The distance to the site's neighbours and density of states near the Fermi level given here for 12 copper-doped crystals were obtained by calculation, using LDA as implemented in the unnamed plane-wave code.

| crystal | crystal structure | defect | mean distance to neighbours (Å) | DOS within 0.4 eV of the Fermi level (states/eV per atom) |
|---|---|---|---|---|
| Ni | fcc | Cu-doped, cell of 27 atoms | 2.432 | 1.495 |
| FeNiPt2 | P4/mmm | Cu-doped, cell of 32 atoms | 2.645 | 1.016 |
| FeCoO4 | – | Cu-doped, sheet, cell of 36 atoms | 1.888 | 0.710 |
| Al4RhRu3 | Im-3m | Cu-doped, cell of 32 atoms | 2.581 | 0.622 |
| AlNi | CsCl type | Cu-doped, cell of 32 atoms | 2.474 | 0.445 |
| MnZnS2 | P4/mmm | Cu-doped, cell of 32 atoms | 2.479 | 0.385 |
| NiPdSi | P-62m | Cu-doped, cell of 27 atoms | 2.502 | 0.371 |
| LaPd2As2 | I4/mmm | Cu-doped, cell of 25 atoms | 2.433 | 0.351 |
| TiCoNiSi6 | I4mm | Cu-doped, cell of 36 atoms | 2.356 | 0.304 |
| LiAg7 | Fm-3m | Cu-doped, cell of 32 atoms | 2.765 | 0.285 |
| CoPdIr2Si8 | Cmmm | Cu-doped, cell of 24 atoms | 2.416 | 0.229 |
| Co3Ni2Si10 | C2/m | Cu-doped, cell of 30 atoms | 2.354 | 0.185 |

Of all crystals in the table, Cu-doped LiAg7 has the largest distance to the site's neighbours (2.765 Å) and Cu-doped FeCoO4 the smallest (1.888 Å). In this table, the distance to the site's neighbours and the density of states near the Fermi level show no clear relation to each other. Cu-doped Ni and Cu-doped LaPd2As2 have nearly the same distance to the site's neighbours (2.432 Å and 2.433 Å), but clearly different values of the density of states near the Fermi level: 1.495 states/eV per atom and 0.351 states/eV per atom. Averaged over the 4 crystals that contain cobalt, the distance to the site's neighbours is 2.253 Å. For the remaining crystals the mean is 2.539 Å.